Calculated minimum direct gap, ionisation energy and electron affinity of films that contain sulfur

The table below listed the minimum direct gap, ionisation energy and electron affinity of 9 films that contain sulfur, all calculated with HSE06 in VASP. All crystal structures had been relaxed beforehand with r2SCAN.

| crystal | crystal structure | film | minimum direct gap (eV) | ionisation energy (eV) | electron affinity (eV) |
|---|---|---|---|---|---|
| ThSO(100) | P4/nmm | 7.9 Å | 3.2 | 5.56 | 2.333 |
| NaYbS2(11-20) | R-3m | 3.9 Å | 4.0 | 6.40 | 2.353 |
| InCdSbS(11-20) | R3m | 8.8 Å | 1.8 | 5.48 | 3.653 |
| Ga2GeS(110) | I-42d | 15.8 Å | 1.7 | 5.30 | 3.711 |
| InCd2CuS4(100) | I-42m | 14.1 Å | 1.9 | 5.63 | 3.876 |
| CdHg4S5(100) | Imm2 | 4.2 Å | 2.2 | 6.18 | 3.942 |
| ZnHgS2(10-10) | P6_3mc | 6.8 Å | 1.9 | 6.10 | 4.166 |
| HgS(110) | zinc blende | 12.5 Å | 1.2 | 6.10 | 4.856 |
| PtS(101) | P4_2/mmc | 9.0 Å | 1.4 | 6.11 | 4.867 |

The minimum direct gap was largest for NaYbS2(11-20) and smallest for HgS(110), with values of 4.0 eV and 1.2 eV. On the whole, the minimum direct gap was smaller where the electron affinity was larger. One exception was CdHg4S5(100). Its electron affinity of 3.942 eV was larger than the 3.653 eV of InCdSbS(11-20), but its minimum direct gap of 2.2 eV was larger than the 1.8 eV of InCdSbS(11-20).